Results for crystals of space group Cm that contain tellurium: bulk modulus and band gap

The table lists the bulk modulus and band gap of 9 crystals of space group Cm that contain tellurium, calculated with PBEsol in the unnamed plane-wave code.

```
crystal,bulk modulus (GPa),band gap (eV)
Cu4SiGeTe6,59.88,0.000
ZnBe2CdTe4,51.87,1.756
Zn2Cd4Te3Se3,48.65,0.234
Cd3Hg3Te3SeS2,46.86,0.000
ZnCdTe2,45.42,0.848
ZnCdHg4Te6,42.97,0.000
HgCdTe2,41.57,0.000
Mg4BeCdTe6,39.92,2.129
In4Te5S,21.77,0.437
```

The 3 crystals that contain mercury have a mean band gap of 0.000 eV, the others one of 0.901 eV. In this table, the band gap and the bulk modulus show no clear relation.